Point defects in crystals that contain carbon: calculated density of states near the Fermi level, change in volume per atom and distance to the site's neighbours

Here are the density of states near the Fermi level, change in volume per atom and distance to the site's neighbours I calculated for 11 point defects in crystals that contain carbon, using PBE as implemented in Quantum ESPRESSO 7.5.

| crystal | crystal structure | defect | DOS within 0.4 eV of the Fermi level (states/eV per atom) | change in volume (%) | mean distance to neighbours (Å) |
|---|---|---|---|---|---|
| ZrHfC2 | P4/mmm | B-doped, cell of 32 atoms | 0.17 | 0.6 | 2.3809 |
| LiBC5 | Amm2 | 16.7% Ni | 0.08 | −1.6 | 2.3926 |
| Zr4MoC5 | R-3m | 20% Se | 0.46 | 12.4 | 2.8177 |
| TaC | zinc blende | N-doped, cell of 32 atoms | 0.37 | −0.4 | 2.0800 |
| V2CN | P4/mmm | B-doped, cell of 32 atoms | 0.67 | 0.5 | 2.1151 |
| Si3C | C2/m | B-doped, cell of 32 atoms | 0.10 | 0.4 | 1.6890 |
| HfC | rock salt | B-doped, cell of 32 atoms | 0.17 | 0.6 | 2.3645 |
| NbWCN | P3m1 | 25% Ta | 0.26 | 0.0 | 2.2361 |
| TaNbC2 | R-3m | Mo-doped, cell of 28 atoms | 0.34 | −0.5 | 2.2515 |
| Ta5NbC6 | Pmmm | 20% Mo | 0.38 | −1.1 | 2.2324 |
| Si3GeC2 | I-4m2 | 25% N | 0.18 | 9.1 | 1.8809 |

The density of states near the Fermi level ranges from 0.08 states/eV per atom for LiBC5 with 16.7% Ni up to 0.67 states/eV per atom for B-doped V2CN. I looked for a link between the change in volume per atom and the density of states near the Fermi level, but within this table there is none that stands out.